For 8 crystals that contain caesium, the table shows the mean nearest-neighbour distance and maximum atomic spin moment. These were obtained from PBEsol calculations in VASP 6.6.1. The mean atomic mass is not a result of the calculations. It follows from the formula.

```
crystal	structure	mean nearest-neighbour distance (Å)	max. spin moment of an atom (μB)	mean atomic mass (u)
Cs2HfVBr6	P-3m1	2.84	1.7	97
Cs4LiNiBr8	P4/mmm	2.76	0.3	88
CsNdNi4As4	C2/m	2.49	3.2	81
CsCuCl3	P6_3/mmc	2.64	0.5	61
CsLaTaFeO6	F-43m	2.17	3.9	60
CsRbNi2Cl6	P-6m2	2.59	1.4	55
Cs2LiMoF6	Fm-3m	2.28	2.5	48
CsVMo2O8	P-3m1	1.90	1.5	42
```

- The mean nearest-neighbour distance ranges from 1.90 Å for CsVMo2O8 to 2.84 Å for Cs2HfVBr6.
- As a tendency, the mean nearest-neighbour distance is larger in crystals whose mean atomic mass is higher. This does not hold for every pair.
- CsNdNi4As4 does not fit the pattern when set beside CsCuCl3. Its mean atomic mass is higher (81 u against 61 u). Its mean nearest-neighbour distance is smaller (2.49 Å against 2.64 Å).